**Calculated degree of spin polarisation near the Fermi level and density of states near the Fermi level for elemental crystals**

The table below lists the degree of spin polarisation near the Fermi level and density of states near the Fermi level of 7 elemental crystals, all calculated with PW91 in FLEUR MaX-R8.1. Before these calculations, the structures were relaxed with PBE, which is a different method from the one used for the values here.

```
crystal     degree of spin polarisation (%)  DOS within 0.2 eV of the Fermi level (states/eV per atom)
Fe (bcc)                               46.4                                                        1.0
Co (hcp)                               64.6                                                        0.9
Ni (bcc)                               65.6                                                        1.7
Co (Fd-3m)                             73.5                                                        1.1
Co (fcc)                               73.8                                                        1.2
Ni (fcc)                               79.4                                                        1.7
Ni (hcp)                               83.2                                                        2.1
```

The degree of spin polarisation near the Fermi level ranges from 46.4 % for Fe up to 83.2 % for Ni (hcp). As a rough guide, the crystals whose degree of spin polarisation near the Fermi level is higher are mostly also the ones whose density of states near the Fermi level is higher.

Compare Co (fcc) with Ni (bcc): the degree of spin polarisation near the Fermi level is 73.8 % for Co (fcc) and 65.6 % for Ni (bcc), so Co (fcc) has the higher degree of spin polarisation near the Fermi level. Even so, its density of states near the Fermi level of 1.2 states/eV per atom is lower than the 1.7 states/eV per atom of Ni (bcc). Among the 3 crystals that contain nickel, the degree of spin polarisation near the Fermi level averages 76.1 %, while the other crystals average 64.6 %. The degree of spin polarisation near the Fermi level is almost identical for Co (hcp) and Ni (bcc), at 64.6 % and 65.6 %. Their density of states near the Fermi level is not: 0.9 states/eV per atom for Co (hcp) and 1.7 states/eV per atom for Ni (bcc).